## Density, formation energy and mean nearest-neighbour distance across crystals that contain carbon

This brief covers 12 crystals that contain carbon. The density, formation energy and mean nearest-neighbour distance in the table come from my MACE-MPA-0 calculations in MACE.

| crystal | structure | density (g/cm³) | formation energy (eV/atom) | mean nearest-neighbour distance (Å) |
|---|---|---|---|---|
| ZrNbC2 | P4/mmm | 7.1 | -0.724 | 2.30 |
| Hf3TiC4 | Pm-3m | 10.8 | -0.948 | 2.30 |
| Nb3CN2 | Pmmm | 7.9 | -0.799 | 2.20 |
| Nb2Mo2CN3 | P3m1 | 8.4 | -0.545 | 2.20 |
| Ta2C | P-31m | 14.9 | -0.587 | 2.19 |
| Nb3WC2N2 | Pm | 9.7 | -0.496 | 2.18 |
| Nb3C2 | P6_3/mmc | 7.4 | -0.381 | 2.18 |
| Ta2Mo2CN | I-4m2 | 12.6 | -0.392 | 2.07 |
| ZrSi3Ge2C2 | Cm | 4.8 | 0.029 | 2.06 |
| TiV2Si2C5 | R3m | 3.8 | -0.104 | 1.92 |
| SiC | P6_3mc | 3.2 | -0.277 | 1.90 |
| GeSnC2 | R3m | 5.9 | 0.671 | 1.84 |

The formation energy and the mean nearest-neighbour distance tend to move in opposite directions in this table. ZrSi3Ge2C2 and SiC do not fit the tendency. With 0.029 eV/atom against -0.277 eV/atom, ZrSi3Ge2C2 has the higher formation energy, while its mean nearest-neighbour distance of 2.06 Å is larger than the 1.90 Å of SiC.